Crystals that contain silicon: calculated elastic constant C44, elastic constant C11, Debye temperature and minimum direct gap

All entries in the table below, the elastic constant C44, elastic constant C11, Debye temperature and minimum direct gap of 17 crystals that contain silicon, are results of calculations with PBEsol performed in the unnamed code.

```
crystal      structure  C44 (GPa)  C11 (GPa)  elastic Debye temperature (K)  minimum direct gap (eV)
Hf2SiGeO8        I-4m2         96      396.8                          546.3                    4.802
Ti2Si3C5          P3m1         56      366.1                          748.3                    1.195
Mg2HfSiO6           R3         84      348.3                          617.2                    4.947
Ca2SiGeN4          I-4         96      323.7                          583.0                    3.664
HfSi4C5            I-4        133      318.9                          669.4                    1.908
Cd2SiGeN4          I-4        116      264.2                          508.9                    1.626
Mg3CdSiSnO8        R3m         61      241.6                          533.8                    1.869
Zn3CdSiSnO8        R3m         32      216.4                          327.3                    1.074
Si13C               R3         62      202.5                          661.0                    1.197
SiGeO4           F-43m         62      159.9                          515.4                    4.247
SiGe4             R-3m         47      150.6                          388.6                    0.280
BeAl2SiP4        I-42m         69      139.3                          595.2                    1.167
Si3P4             P31c         28      116.3                          453.6                    0.743
ZnAg2SiSe4         I-4         21       81.1                          208.4                    0.780
CdAg2SiTe4       I-42m         21       61.3                          171.4                    0.229
SiPb6O8          F-43m         27       55.7                          201.3                    2.322
Li2HgSiSe4       I-42m         14       55.5                          197.2                    1.373
```

As a rule, crystals with a higher Debye temperature also tend to have a higher elastic constant C11, though the tendency is not strict. A counterexample is provided by BeAl2SiP4 and Cd2SiGeN4. With a Debye temperature of 595.2 K, BeAl2SiP4 lies above Cd2SiGeN4 at 508.9 K, but its elastic constant C11, at 139.3 GPa, is lower than the 264.2 GPa found for Cd2SiGeN4.